The table below lists the distance to the site's neighbours, change in volume per atom and gap between filled and empty levels of 12 selenium-doped crystals that contain sulfur, all calculated with r2SCAN in the unnamed plane-wave code.

| crystal | crystal structure | defect | mean distance to neighbours (Å) | change in volume (%) | gap between filled and empty levels (eV) |
|---|---|---|---|---|---|
| Ag3AsS4 | Pmn2_1 | Se-doped, cell of 32 atoms | 2.5960 | 0.344 | 0.80 |
| RuS2 | Pa-3 | Se-doped, cell of 48 atoms | 2.3792 | 0.549 | 0.85 |
| ZnHgS2 | P6_3mc | Se-doped, cell of 32 atoms | 2.5140 | 0.930 | 0.80 |
| NaBiS2 | R-3m | Se-doped, cell of 28 atoms | 2.9460 | 0.883 | 1.80 |
| ScIn3S6 | R3 | Se-doped, cell of 30 atoms | 2.7165 | 0.693 | 1.79 |
| MgZn2Cd2S5 | R3m | Se-doped, cell of 40 atoms | 2.4949 | 0.733 | 2.07 |
| ZnS | R3m | Se-doped, cell of 30 atoms | 2.6374 | 2.395 | 1.56 |
| CaCu2S2 | P-3m1 | Se-doped, cell of 45 atoms | 2.4960 | 0.807 | 1.59 |
| Mg2Zn3S5 | R3m | Se-doped, cell of 30 atoms | 2.4798 | 0.989 | 2.89 |
| PbS | rock salt | Se-doped, cell of 32 atoms | 3.0387 | 0.658 | 0.67 |
| Ag2HgGeTe3S | Cm | Se-doped, cell of 32 atoms | 2.5309 | 0.726 | 0.24 |
| SnS2 | Fd-3m | Se-doped, cell of 24 atoms | 2.5465 | −1.109 | 1.21 |

There is no obvious link between distance to the site's neighbours and gap between filled and empty levels among these crystals. At the top end of the distance to the site's neighbours range sits Se-doped PbS with 3.0387 Å, and at the bottom end sits Se-doped RuS2 with 2.3792 Å.